Table of longitudinal speed of sound, Debye temperature and volume per atom for crystals that contain lead

The table covers 16 crystals that contain lead. Each row gives the longitudinal speed of sound, Debye temperature and volume per atom as calculated with PET-MAD-S 1.6 in UPET.

```
crystal      structure  longitudinal speed of sound (km/s)  elastic Debye temperature (K)  volume per atom (Å³)
Pb2SeS          P4/mmm                                 3.3                          196.0                  28.2
Pt5PbSb         P4/mmm                                 3.4                          175.8                  18.4
SnPb6Se7          R-3m                                 3.2                          183.5                  29.3
GePb2C              Cm                                 3.4                          206.9                  24.5
RbPbI3            Cmcm                                 2.2                          111.7                  44.4
GeSnPb4           P3m1                                 2.7                          138.2                  37.3
Cs4Pb4I9Br3         Pm                                 2.1                          102.8                  44.3
SnPb6Te7          R-3m                                 2.9                          165.2                  34.8
Si5Ge4PbC2          Cm                                 5.8                          417.6                  18.7
Hg3PbS4          P-43m                                 2.8                           87.3                  28.3
La3PbC           Pm-3m                                 4.0                          249.9                  28.2
Pb3Se2S          P-3m1                                 3.2                          189.4                  28.6
Pb5Te2S3          R-3m                                 3.2                          189.7                  29.9
Si4Ge3Sn2Pb         Pm                                 4.5                          283.6                  25.8
SiSn2Pb5          P3m1                                 2.7                          137.9                  37.1
Ge4SnPb3          Amm2                                 3.2                          176.3                  31.4
```

The extremes of the longitudinal speed of sound are Si5Ge4PbC2 at 5.8 km/s and Cs4Pb4I9Br3 at 2.1 km/s. There is a tendency for the Debye temperature to be higher where the longitudinal speed of sound is higher.

The trend breaks for Pt5PbSb and Pb5Te2S3. Although Pt5PbSb has the higher longitudinal speed of sound of the two (3.4 km/s and 3.2 km/s), its Debye temperature is lower, at 175.8 K against 189.7 K. Averaged over the 3 entries that contain carbon, the longitudinal speed of sound is 4.4 km/s. The remaining crystals average 3.0 km/s.